**Computed minimum direct gap, electron affinity and ionisation energy of selected films that contain silicon**

Listed are 10 films that contain silicon with their minimum direct gap, electron affinity and ionisation energy, as calculated by WC in GPAW 26.7.0. Prior to these calculations, the structures had been relaxed with r2SCAN.

```
crystal         crystal structure              film  minimum direct gap (eV)  electron affinity (eV)  ionisation energy (eV)
Al2SiGeO7(010)                 Cm             7.8 Å                      3.0                   4.399                     7.3
SiC(10-10)               wurtzite   8.0 Å, H-capped                      3.1                   2.090                     4.9
CdSiTeC(11-20)                R3m             7.8 Å                      0.7                   4.392                     5.1
BeSiAs2(110)                I-42d             7.5 Å                      1.0                   4.743                     5.2
Si4GeSn(010)                 Imm2  12.0 Å, H-capped                      0.4                   3.702                     4.1
SiGe(100)                    Ama2   9.8 Å, H-capped                      1.0                   3.386                     4.4
LiSi2N3(110)               Cmc2_1            13.8 Å                      3.9                   1.761                     5.5
SiGeO4(100)                  Cmmm            15.2 Å                      2.7                   5.269                     7.9
SiO2(0001)                 P3_221             7.3 Å                      4.0                   4.303                     8.2
HfSiC2(11-20)                P3m1             5.0 Å                      0.6                   3.268                     3.7
```

On the whole, the ionisation energy is higher where the minimum direct gap is larger, although the tendency is not strict. The tendency does not hold for SiC(10-10) compared with BeSiAs2(110). With minimum direct gap values of 3.1 eV and 1.0 eV, their ionisation energies are 4.9 eV and 5.2 eV, so the ionisation energy of SiC(10-10) is lower. For LiSi2N3(110), a larger minimum direct gap is obtained than for SiGeO4(100) (3.9 eV against 2.7 eV). Even so, the ionisation energy of LiSi2N3(110) (5.5 eV) is lower than that of SiGeO4(100) (7.9 eV), so this pair runs counter to the tendency as well. Of the crystals listed, SiO2(0001) has the largest minimum direct gap, at 4.0 eV, and Si4GeSn(010) the smallest, at 0.4 eV.